# Crystals that contain tungsten: density, mean nearest-neighbour distance and formation energy

Below are density, mean nearest-neighbour distance and formation energy for 11 crystals that contain tungsten, as obtained from calculations with r2SCAN+D3(BJ) in GPAW 26.7.0. Unlike the other columns, the mean atomic mass does not come from the calculations but from the formula.

```
crystal            mean atomic mass (u)  density (g/cm³)  mean nearest-neighbour distance (Å)  formation energy (eV/atom)
Ti2WMoS8 (Pm)                        53            4.776                                 2.41                       −1.22
TaW3S8 (Pmm2)                        82            7.505                                 2.41                       −1.07
TaReW2S8 (P2/m)                      83            7.556                                 2.41                       −0.76
NbW3SeS7 (P3m1)                      79            7.083                                 2.43                       −1.02
WSeS (P3m1)                          98            8.519                                 2.45                       −0.81
TiWSe2S2 (P3m1)                      76            6.355                                 2.46                       −1.04
W2Mo2TeSe3S4 (Pm)                    88            7.384                                 2.46                       −0.80
W4TeSe3S4 (Pm)                      102            8.599                                 2.46                       −0.73
WSnSeS3 (P3m1)                       80            6.392                                 2.52                       −0.48
WSnSe2S2 (P3m1)                      87            6.795                                 2.56                       −0.39
W2Sn2Te3S5 (P3m1)                    96            7.008                                 2.69                       −0.33
```

A larger mean nearest-neighbour distance mostly goes with a higher formation energy in this table. Compared with TaReW2S8, TiWSe2S2 has a larger mean nearest-neighbour distance (2.46 Å against 2.41 Å) but a lower formation energy (−1.04 eV/atom against −0.76 eV/atom), contrary to the tendency.